The minimum direct gap, density and minimum optical phonon frequency of 7 crystals that contain nitrogen were computed with PBE+D3 in SIESTA. The table collects the results.

| crystal | structure | minimum direct gap (eV) | density (g/cm³) | min. optical phonon at Γ (cm⁻¹) |
|---|---|---|---|---|
| Al5P4N | Imm2 | 0.6 | 2.48 | 107.77 |
| LiZnN | half-Heusler | 0.7 | 4.95 | 390.72 |
| B2PN | Amm2 | 1.3 | 2.57 | 371.11 |
| MgSiN2 | R3m | 1.5 | 3.03 | 189.79 |
| GaN | wurtzite | 1.8 | 5.94 | 142.32 |
| NaNO3 | R-3c | 3.1 | 2.25 | 55.14 |
| AlN | wurtzite | 4.3 | 3.23 | 237.97 |

No clear relation between the minimum direct gap and the minimum optical phonon frequency is apparent in these data. AlN has the largest minimum direct gap, at 4.3 eV, and Al5P4N the smallest, at 0.6 eV.